**Computed bulk modulus, mean nearest-neighbour distance, density and Young's modulus, crystals that contain gallium**

The table lists the bulk modulus, mean nearest-neighbour distance, density and Young's modulus of 7 crystals that contain gallium, calculated with PET-OMat-S+D3(BJ) in UPET.

| crystal | bulk modulus (GPa) | mean nearest-neighbour distance (Å) | density (g/cm³) | Young's modulus (GPa) |
|---|---|---|---|---|
| Al3Ga2InSb6 (Pm) | 50 | 2.6718 | 4.928 | 67.5 |
| Ga8Te2SeS5 (P3m1) | 31 | 2.4302 | 4.588 | 45.3 |
| Al3GaIn2P6 (Cm) | 78 | 2.3819 | 3.585 | 102.7 |
| Ga2AsP (Pmn2_1) | 74 | 2.3805 | 4.737 | 110.8 |
| Ga4SeS3 (P-6m2) | 35 | 2.3787 | 4.236 | 56.0 |
| ScAl4Ga2InP8 (Pm) | 79 | 2.3757 | 3.171 | 87.8 |
| Al3Ga2InP6 (Pm) | 81 | 2.3703 | 3.433 | 112.9 |

As a rule, the density is higher for the crystals whose mean nearest-neighbour distance is larger. Compare Ga8Te2SeS5 and Ga2AsP. The mean nearest-neighbour distance is 2.4302 Å for Ga8Te2SeS5 and 2.3805 Å for Ga2AsP, and the density is 4.588 g/cm³ for Ga8Te2SeS5 and 4.737 g/cm³ for Ga2AsP. The crystal with the larger mean nearest-neighbour distance thus has the lower density, against the tendency. The mean nearest-neighbour distance of Ga4SeS3, 2.3787 Å, is close to that of ScAl4Ga2InP8, 2.3757 Å. Their densities differ clearly: 4.236 g/cm³ against 3.171 g/cm³. The 4 crystals that contain phosphorus have a mean density of 3.732 g/cm³. The others average 4.584 g/cm³. Al3Ga2InSb6 has the highest density in the table, 4.928 g/cm³, and ScAl4Ga2InP8 the lowest, 3.171 g/cm³.